The table below gives the volume per atom, density and lattice parameter c of 18 crystals with the rutile structure, calculated with PET-OMAD-S in UPET 0.3.1.

| crystal | volume per atom (Å³) | density (g/cm³) | c (Å) |
|---|---|---|---|
| GeO2 | 9.418 | 6.1 | 2.88 |
| MgH2 | 10.028 | 1.5 | 3.01 |
| TiO2 | 10.316 | 4.3 | 2.94 |
| PtO2 | 10.812 | 11.6 | 3.20 |
| WO2 | 10.980 | 10.9 | 2.67 |
| MgF2 | 10.983 | 3.1 | 3.06 |
| HfO2 | 12.375 | 9.4 | 3.20 |
| PdF2 | 13.412 | 6.0 | 3.44 |
| TeO2 | 14.733 | 6.0 | 3.42 |
| Hf2N | 15.101 | 13.6 | 3.22 |
| CdF2 | 15.322 | 5.4 | 3.51 |
| Zr2N | 15.668 | 6.9 | 3.27 |
| RhS2 | 17.080 | 5.4 | 3.72 |
| GeS2 | 19.605 | 3.9 | 3.43 |
| MgCl2 | 21.570 | 2.4 | 3.71 |
| RuSn2 | 23.211 | 8.1 | 3.24 |
| GeSe2 | 23.301 | 5.5 | 3.71 |
| GeTe2 | 29.843 | 6.1 | 4.05 |

The lattice parameter c and the volume per atom broadly rise together: entries whose lattice parameter c is larger mostly have a volume per atom that is larger too. One departure from the trend involves CdF2 and RuSn2. The lattice parameter c is 3.51 Å for CdF2 and 3.24 Å for RuSn2, whereas the volume per atom is 15.322 Å³ and 23.211 Å³ respectively, so the volume per atom of CdF2 is smaller despite its larger lattice parameter c.

In the same way, although the lattice parameter c of MgH2 (3.01 Å) is larger than that of WO2 (2.67 Å), the volume per atom of MgH2 (10.028 Å³) is smaller than that of WO2 (10.980 Å³). The volumes per atom of PtO2 and RuSn2, at 10.812 Å³ and 23.211 Å³, are well apart, even though their lattice parameters c are nearly equal at 3.20 Å and 3.24 Å. The lattice parameter c increases steadily through the series GeO2 2.88 Å, GeS2 3.43 Å, GeSe2 3.71 Å, GeTe2 4.05 Å, which differs only in one element taken from successive rows of the same group.